Crystals of three elements, with calculated minimum direct gaps

Calculations with LAK in VASP gave the minimum direct gaps of the 6 crystals of three elements listed here. The crystal structures had been relaxed beforehand with PBEsol. The mean atomic mass was not a calculated result. It followed directly from the chemical formula.

| crystal | structure | minimum direct gap (eV) | mean atomic mass (u) |
|---|---|---|---|
| YAlO3 | R-3c | 5.936 | 32.8 |
| AlGaO3 | R3 | 5.094 | 28.9 |
| Zr2Pb3S7 | I4/mmm | 1.538 | 85.7 |
| Zn4Se3O | R3m | 0.596 | 64.3 |
| AgAuCl2 | R-3m | 0.471 | 93.9 |
| GaIn2Sb3 | Cc | 0.441 | 110.8 |

A larger minimum direct gap mostly went together with a lower mean atomic mass. The tendency did not hold for YAlO3 and AlGaO3. With a larger minimum direct gap (5.936 eV against 5.094 eV), YAlO3 nevertheless had the higher mean atomic mass of the two (32.8 u against 28.9 u). For the 3 crystals that contain oxygen, the mean minimum direct gap came to 3.875 eV. The remaining crystals averaged 0.817 eV. The minimum direct gap ranged from 0.441 eV for GaIn2Sb3 to 5.936 eV for YAlO3.